# Calculated density of states near the Fermi level and net spin moment per atom of crystals that contain titanium

Listed below are the density of states near the Fermi level and net spin moment per atom of 9 crystals that contain titanium, as calculated using LDA and the SIESTA 5.4.2 code. All structures used here were relaxed beforehand with PBEsol. The mean atomic mass was obtained from the formula and not from the calculations. Some of the crystals considered here exist only on paper, and calculations of this type cannot show whether all of them can be made.

```
crystal             DOS within 0.2 eV of the Fermi level (states/eV per atom)  mean atomic mass (u)  net moment per atom (μB)
Ba2TiMnSe6 (P-3m1)                                                        0.3                 85.13                      0.28
Ti2CrN3 (P-3m1)                                                           0.5                 31.63                      0.32
TiAlO3 (R3c)                                                              0.5                 24.57                      0.20
HfTiAg3 (P4mm)                                                            0.5                109.99                      0.04
Li3Ti2Ir3B (R3m)                                                          0.7                 78.22                      0.00
TiTaAl3Co (Amm2)                                                          0.8                 61.45                      0.00
Ti3Mn3InP (Amm2)                                                          0.8                 56.78                      0.06
TiAlCoRh (Pmmm)                                                           0.9                 59.17                      0.00
Ti2AlAg (I4/mmm)                                                          1.3                 57.65                      0.00
```

In general, a higher density of states near the Fermi level is accompanied by a smaller net spin moment per atom. An exception is Ti3Mn3InP: its density of states near the Fermi level (0.8 states/eV per atom) is higher than that of Li3Ti2Ir3B (0.7 states/eV per atom), yet its net spin moment per atom (0.06 μB) is larger than that of Li3Ti2Ir3B (0.00 μB).